For 14 crystals that contain titanium, the density, minimum optical phonon frequency and volume per atom given here were obtained from MACE-MPA-0 calculations carried out with MACE 0.3.16.

```
crystal,structure,density (g/cm³),min. optical phonon at Γ (cm⁻¹),volume per atom (Å³)
TiAlAg2,P4/mmm,7.199,84.16,16.8
Hf2TiTaSi4,Pmm2,8.769,-57.20,16.5
ZrTi3Si2Ge2,Pm,5.608,124.67,16.1
Ti4Al3Ga,Pmmm,4.438,127.16,16.0
Ti4AlGa3,Pmmm,5.623,104.55,15.8
TiNbSi2Ge2,F222,6.189,126.96,15.3
Lu2TiNbO7,Cm,6.043,82.61,15.1
TiAlCuIr,F-43m,9.659,100.38,14.2
Sr2TiRuO6,P4/mmm,5.606,64.52,12.4
SrCaTiRuO6,P4mm,5.077,-79.73,12.2
HfTi2RuO8,C2/m,6.159,-134.35,11.3
ZrTi2NbO8,P-4m2,5.202,-119.85,10.8
LaTiAl2O6,P4/mmm,5.398,-271.75,10.4
Hf3Ti2O10,I4/mmm,8.489,-125.38,10.3
```

- In general, a higher minimum optical phonon frequency goes along with a larger volume per atom in this set.
- The tendency does not hold for every pair. TiNbSi2Ge2 has the higher minimum optical phonon frequency (126.96 cm⁻¹ against 84.16 cm⁻¹ for TiAlAg2), yet its volume per atom of 15.3 Å³ is smaller than that of TiAlAg2, at 16.8 Å³.
- The comparison of TiAlCuIr with Hf2TiTaSi4 yields an exception too, because the minimum optical phonon frequency of TiAlCuIr is higher (100.38 cm⁻¹ against −57.20 cm⁻¹) and yet its volume per atom is smaller, 14.2 Å³ as opposed to 16.5 Å³ for Hf2TiTaSi4.
- The minimum optical phonon frequency ranges from −271.75 cm⁻¹ for LaTiAl2O6 up to 127.16 cm⁻¹ for Ti4Al3Ga.
- The 7 crystals that contain oxygen have a mean minimum optical phonon frequency of −83.42 cm⁻¹, while the remaining ones average 87.24 cm⁻¹.

The phonon frequencies are listed with imaginary values written as negative numbers, so any negative entry shows that the structure is unstable in this form.